Films with (110) faces: electron affinity, minimum direct gap and ionisation energy

This table covers 12 films with (110) faces. It shows the electron affinity, minimum direct gap and ionisation energy of each. The values were computed with r2SCAN+rVV10, using VASP 6.6.1. Before these calculations, the structures had been relaxed with PBE.

```
crystal         crystal structure                    film  electron affinity (eV)  minimum direct gap (eV)  ionisation energy (eV)
LuN(110)                rock salt                  10.1 Å                    2.28                    0.985                    3.26
MgO(110)                rock salt                   9.0 Å                    2.40                    2.513                    4.92
Y2Sc2InN5(110)             I4/mmm                   4.7 Å                    2.83                    0.615                    3.45
ScN(110)                rock salt                  16.0 Å                    3.12                    0.817                    3.53
TiC(110)              zinc blende                  11.7 Å                    3.38                    0.511                    3.70
Pb5TeS4(110)                 C2/m                   8.2 Å                    3.45                    1.387                    4.83
Sn(110)                   diamond         4.7 Å, H-capped                    3.60                    1.705                    5.09
GeSn(110)             zinc blende         8.8 Å, H-capped                    3.83                    0.874                    4.69
AlP(110)              zinc blende                  15.6 Å                    4.46                    1.940                    6.01
In2Se3(110)                  Imm2                   7.7 Å                    4.49                    1.847                    6.30
BSb(110)              zinc blende                   7.5 Å                    4.57                    1.147                    4.95
BP(110)                         –  11 Å, P at the surface                    5.29                    1.399                    5.79
```

Crystals with a higher ionisation energy mostly have a larger electron affinity as well. This is a tendency, not a strict rule. Compare MgO(110) with TiC(110). The ionisation energy is higher for MgO(110), at 4.92 eV against 3.70 eV. The electron affinity of MgO(110), 2.40 eV, is nevertheless smaller than that of TiC(110), 3.38 eV. Of all crystals here, In2Se3(110) has the highest ionisation energy. Its value is 6.30 eV. The lowest ionisation energy is that of LuN(110), at 3.26 eV.